### How point defects in crystals that contain oxygen compare in defect formation energy, maximum shift of a host atom, maximum atomic spin moment and gap between filled and empty levels

Each of the 10 point defects in crystals that contain oxygen in this table has its defect formation energy, maximum shift of a host atom, maximum atomic spin moment and gap between filled and empty levels from a PBEsol calculation run in VASP 6.6.1.

```
crystal    crystal structure                                      defect  defect formation energy (eV)  max. shift of a host atom (Å)  max. spin moment of an atom (μB)  gap between filled and empty levels (eV)
NiO                     R-3m            F interstitial, cell of 29 atoms                         1.501                           1.07                             1.283                                       0.1
ZrHfO4                  C2/m                Hf vacancy, cell of 35 atoms                        18.293                           0.42                             0.638                                       0.0
ZrHf3O8                 P2/m  Hf vacancy (site 2 of 2), cell of 23 atoms                        17.710                           0.50                             0.591                                       0.0
LaAlO3                  Cmcm  Al vacancy (site 2 of 2), cell of 29 atoms                        12.086                           0.25                             0.571                                       0.1
Hf2SiSnO8               Imm2  Hf vacancy (site 2 of 2), cell of 23 atoms                        16.612                           0.18                             0.516                                       0.0
AlGaO3                   R3c                Ga vacancy, cell of 39 atoms                         9.090                           0.21                             0.381                                       0.0
Sc2AlGaO6                 R3  Sc vacancy (site 2 of 2), cell of 39 atoms                        12.702                           0.21                             0.331                                       0.0
BaTiO3      cubic perovskite                Ti vacancy, cell of 34 atoms                        14.326                           0.21                             0.211                                       0.0
CsPH2O4               P2_1/m                Cs vacancy, cell of 31 atoms                         5.488                           0.23                             0.137                                       0.1
NaInO2                  R-3m                Na vacancy, cell of 27 atoms                         4.171                           0.08                             0.084                                       0.0
```

The Na vacancy in NaInO2 has the smallest maximum shift of a host atom in the set, 0.08 Å, while that of the F interstitial in NiO is the largest, at 1.07 Å. Where the maximum shift of a host atom is larger, the maximum atomic spin moment is usually larger too. The rule does not hold for every pair. The Cs vacancy in CsPH2O4 has a larger maximum shift of a host atom than the Hf vacancy in Hf2SiSnO8 (0.23 Å against 0.18 Å), yet a smaller maximum atomic spin moment (0.137 μB against 0.516 μB).

Each defect is neutral, and any atom added or removed is taken from or given to the pure element.